Data on crystals with the half-Heusler structure: density, mean nearest-neighbour distance and minimum direct gap

Calculated with LAK in VASP, the density, mean nearest-neighbour distance and minimum direct gap of 13 crystals with the half-Heusler structure are set out below.

| crystal | density (g/cm³) | mean nearest-neighbour distance (Å) | minimum direct gap (eV) |
|---|---|---|---|
| LiInSi | 3.978 | 2.73 | 1.353 |
| NaZnAs | 4.310 | 2.73 | 0.666 |
| LiZnAs | 4.562 | 2.59 | 1.525 |
| TiCoSb | 7.306 | 2.56 | 1.925 |
| LuNiSb | 9.415 | 2.73 | 1.349 |
| TiPtGe | 9.702 | 2.60 | 2.015 |
| TiPtSn | 9.810 | 2.71 | 1.672 |
| HfNiGe | 10.120 | 2.55 | 1.732 |
| TaRuP | 10.256 | 2.54 | 1.884 |
| HfAlAu | 10.747 | 2.72 | 1.195 |
| TaRuAs | 11.000 | 2.60 | 1.293 |
| TaRuSb | 11.127 | 2.69 | 2.225 |
| TaRuBi | 12.724 | 2.75 | 0.969 |

The mean nearest-neighbour distances and minimum direct gaps broadly run in opposite directions: crystals with a larger mean nearest-neighbour distance mostly show a smaller minimum direct gap. The tendency does not hold for TaRuSb and HfNiGe. Here the crystal with the larger mean nearest-neighbour distance, TaRuSb (2.69 Å against 2.55 Å), has the larger minimum direct gap (2.225 eV against 1.732 eV).

Another exception is found for TiPtSn and TaRuAs. Of the two, TiPtSn has the larger mean nearest-neighbour distance, at 2.71 Å against 2.60 Å, but its minimum direct gap (1.672 eV) is larger than that of TaRuAs (1.293 eV). The series TaRuP 2.54 Å, TaRuAs 2.60 Å, TaRuSb 2.69 Å, TaRuBi 2.75 Å, in which one element moves down its group, shows a mean nearest-neighbour distance that rises at every step.